### Table of surface energy and mean nearest-neighbour distance for films that contain tellurium

The table lists the surface energy and mean nearest-neighbour distance of 7 films that contain tellurium, calculated with bond-order in LAMMPS 22 Jul 2025.

| crystal | crystal structure | film | surface energy (J/m²) | mean nearest-neighbour distance (Å) |
|---|---|---|---|---|
| CdTe(110) | zinc blende | 11.5 Å | 0.57 | 2.80 |
| ZnCd2Te3(010) | Imm2 | 20.2 Å | 0.59 | 2.68 |
| Cd3Te2Se(010) | Imm2 | 6.7 Å | 0.59 | 2.68 |
| ZnCd4Te5(100) | Imm2 | 9.2 Å | 0.60 | 2.72 |
| Cd2TeSe(100) | Pmn2_1 | 8.9 Å | 0.64 | 2.65 |
| ZnCdTe2(110) | I-42d | 11.1 Å | 0.65 | 2.66 |
| ZnTe(110) | zinc blende | 17.3 Å | 0.74 | 2.61 |

The highest surface energy in the table belongs to ZnTe(110) (0.74 J/m²), the lowest surface energy to CdTe(110) (0.57 J/m²). Crystals with a larger mean nearest-neighbour distance tend to have a lower surface energy. ZnCd4Te5(100) runs against this trend: its mean nearest-neighbour distance is larger than that of ZnCd2Te3(010) (2.72 Å against 2.68 Å), yet its surface energy is higher (0.60 J/m² against 0.59 J/m²).